**The formation energy and mean nearest-neighbour distance of crystals that contain indium**

The table summarizes LDA results from SIESTA for the formation energy and mean nearest-neighbour distance of 17 crystals that contain indium.

```json
[
  {"crystal": "InBAsP", "structure": "R3m", "formation energy (eV/atom)": 0.1089, "mean nearest-neighbour distance (Å)": 2.14},
  {"crystal": "In2Sn", "structure": "antifluorite", "formation energy (eV/atom)": 0.0566, "mean nearest-neighbour distance (Å)": 3.05},
  {"crystal": "In2Ag7Au5Sn2", "structure": "I-42m", "formation energy (eV/atom)": -0.0821, "mean nearest-neighbour distance (Å)": 2.90},
  {"crystal": "Ga2In3Sb5", "structure": "R3m", "formation energy (eV/atom)": -0.0853, "mean nearest-neighbour distance (Å)": 2.70},
  {"crystal": "LiInBiSb7Te14", "structure": "Pm", "formation energy (eV/atom)": -0.2100, "mean nearest-neighbour distance (Å)": 2.98},
  {"crystal": "Ga2In2SbAsP2", "structure": "Pm", "formation energy (eV/atom)": -0.2104, "mean nearest-neighbour distance (Å)": 2.44},
  {"crystal": "InAgSe2", "structure": "R3m", "formation energy (eV/atom)": -0.2599, "mean nearest-neighbour distance (Å)": 2.57},
  {"crystal": "AlGaIn4As3P3", "structure": "Cm", "formation energy (eV/atom)": -0.2711, "mean nearest-neighbour distance (Å)": 2.47},
  {"crystal": "AlIn3As2P2", "structure": "C2", "formation energy (eV/atom)": -0.2923, "mean nearest-neighbour distance (Å)": 2.45},
  {"crystal": "In4Te3S3", "structure": "R3m", "formation energy (eV/atom)": -0.4343, "mean nearest-neighbour distance (Å)": 2.77},
  {"crystal": "In2Pt", "structure": "antifluorite", "formation energy (eV/atom)": -0.4605, "mean nearest-neighbour distance (Å)": 2.74},
  {"crystal": "In4TeSe2S", "structure": "R3m", "formation energy (eV/atom)": -0.4702, "mean nearest-neighbour distance (Å)": 2.66},
  {"crystal": "In2Pb3S6", "structure": "P3m1", "formation energy (eV/atom)": -0.5354, "mean nearest-neighbour distance (Å)": 2.64},
  {"crystal": "InAuI4", "structure": "P-3m1", "formation energy (eV/atom)": -0.6156, "mean nearest-neighbour distance (Å)": 2.98},
  {"crystal": "GaIn2S4", "structure": "P3m1", "formation energy (eV/atom)": -0.6377, "mean nearest-neighbour distance (Å)": 2.44},
  {"crystal": "Na3InSe2", "structure": "Pmmm", "formation energy (eV/atom)": -0.6419, "mean nearest-neighbour distance (Å)": 2.74},
  {"crystal": "Hf3InN4", "structure": "Pm-3m", "formation energy (eV/atom)": -1.7123, "mean nearest-neighbour distance (Å)": 2.26}
]
```

The formation energy does not follow the mean nearest-neighbour distance in any clear way across this set.